For 10 crystals of three elements, the table gives the formation energy, density and Young's modulus that PBE calculations in the unnamed plane-wave code yield.

```
crystal    structure  formation energy (eV/atom)  density (g/cm³)  Young's modulus (GPa)
YScN2             C2                       -1.74            5.108                 310.94
AlCo2O4       spinel                       -1.52            4.938                 199.28
Ti5SnN6         C2/m                       -1.17            5.980                 368.50
Y5Si3Ge     P6_3/mcm                       -0.69            4.736                 101.43
BaSrGa4         Pmmm                       -0.49            4.987                  67.34
WMo3N4          P2/m                       -0.34           10.849                 574.29
Na4LiH5       I4/mmm                       -0.21            1.323                  49.08
Cu3PtSn4        P2/m                       -0.17            9.025                  89.94
Ga3In2Sb5         C2                       -0.14            5.358                  60.90
Cu2AgSn       P4/mmm                        0.08            9.030                  64.54
```

The lowest Young's modulus belongs to Na4LiH5 (49.08 GPa), the highest Young's modulus to WMo3N4 (574.29 GPa). When we move to crystals whose formation energy is higher, the Young's modulus mostly becomes lower. The tendency does not hold for WMo3N4 and AlCo2O4. Although WMo3N4 has a higher formation energy (-0.34 eV/atom against -1.52 eV/atom), its Young's modulus is higher than that of AlCo2O4 (574.29 GPa against 199.28 GPa). The 3 crystals that contain nitrogen have a mean Young's modulus of 417.91 GPa, the others a mean of 90.36 GPa.